Crystals of three elements: bulk modulus and elastic constant C33

For 8 crystals of three elements, the bulk modulus and elastic constant C33 were calculated with PET-OMAD-S, using UPET 0.3.1, and are given below.

| crystal | structure | bulk modulus (GPa) | C33 (GPa) |
|---|---|---|---|
| YRu2Si2 | I4/mmm | 147.7 | 198.2 |
| In2Pt8Sb | P4/mmm | 194.4 | 241.7 |
| Al4As2S3 | P-6m2 | 77.8 | 141.7 |
| Al3As2N | I-4m2 | 91.4 | 108.8 |
| SrCuO2 | P4/mmm | 119.5 | 168.9 |
| MgCdSe2 | R-3m | 65.7 | 106.4 |
| Ga3BiP2 | I-4m2 | 61.7 | 91.4 |
| YGaN2 | P-4m2 | 135.9 | 177.7 |

In most cases, a higher elastic constant C33 went with a higher bulk modulus. The tendency did not hold for Al4As2S3 and Al3As2N. Al4As2S3 had an elastic constant C33 of 141.7 GPa and a bulk modulus of 77.8 GPa, while Al3As2N had 108.8 GPa and 91.4 GPa, so the higher elastic constant C33 came with the lower bulk modulus. The highest elastic constant C33 in the table, 241.7 GPa, was found for In2Pt8Sb. The lowest, 91.4 GPa, was found for Ga3BiP2.